# Table of ionisation energy, minimum direct gap and electron affinity for films with (11-20) faces

The calculations covered 12 films with (11-20) faces. They were done in GPAW with PBEsol. The table records the ionisation energy, minimum direct gap and electron affinity for each.

```
crystal           crystal structure                    film  ionisation energy (eV)  minimum direct gap (eV)  electron affinity (eV)
LiGaS2(11-20)                  P3m1                   3.8 Å                     6.6                    3.173                    3.41
NaTlF2(11-20)                  R-3m                   5.2 Å                     4.9                    2.432                    2.43
Zn2HgTe3(11-20)                P3m1                   4.4 Å                     5.3                    1.917                    3.38
CsLuS2(11-20)              P6_3/mmc                   5.9 Å                     3.8                    1.847                    2.00
AlAs(11-20)                wurtzite                  12.0 Å                     5.4                    1.554                    3.93
GaInAsN(11-20)                  R3m                   3.6 Å                     5.1                    1.549                    3.68
ZnCd2Te2S(11-20)               P3m1                   8.6 Å                     5.4                    1.472                    3.94
AlInTeC(11-20)                  R3m                   3.6 Å                     5.1                    1.119                    4.14
MgZnO2(11-20)                     –  8 Å, Mg at the surface                     4.7                    0.925                    3.78
AlBBiAs(11-20)                  R3m                   7.9 Å                     4.7                    0.736                    4.26
GeSn2C(11-20)                   R3m                   3.9 Å                     4.6                    0.601                    4.09
TaSi3C4(11-20)                 P3m1                   6.3 Å                     4.7                    0.514                    4.22
```

A larger minimum direct gap generally went with a smaller electron affinity. This was a tendency, not a strict rule. LiGaS2(11-20) went against this. Its minimum direct gap was larger than that of CsLuS2(11-20) (3.173 eV against 1.847 eV). Yet its electron affinity was larger: 3.41 eV against 2.00 eV.